Here are the density and volume per atom I calculated for 7 crystals of space group Pm-3m, using revPBE+D3(BJ) as implemented in VASP. Unlike the other columns, the mean atomic mass was not calculated but simply taken from the formula.

```
crystal	density (g/cm³)	mean atomic mass (u)	volume per atom (Å³)
Pd3PbC	11.93	107.69	15.0
Ga	6.15	69.72	18.8
As	6.51	74.92	19.1
Hf	12.51	178.49	23.7
Sr3SnO	4.93	79.51	26.8
Sb	7.17	121.76	28.2
Ca	1.69	40.08	39.5
```

The mean atomic mass and the density broadly go together here, so that a higher mean atomic mass usually comes with a higher density. An example that does not follow the pattern is Sr3SnO, whose mean atomic mass of 79.51 u exceeds the 69.72 u of Ga, while the density of Sr3SnO (4.93 g/cm³) is lower than that of Ga (6.15 g/cm³). Density is the mean atomic mass divided by the volume per atom, so the heavier atoms of Sr3SnO are outweighed by the room they take up, 26.8 Å³ per atom against 18.8 Å³ for Ga. That is why Sr3SnO ends up the less dense of the two. Of all the crystals in the table, Hf has the highest density, at 12.51 g/cm³, while Ca has the lowest, at 1.69 g/cm³.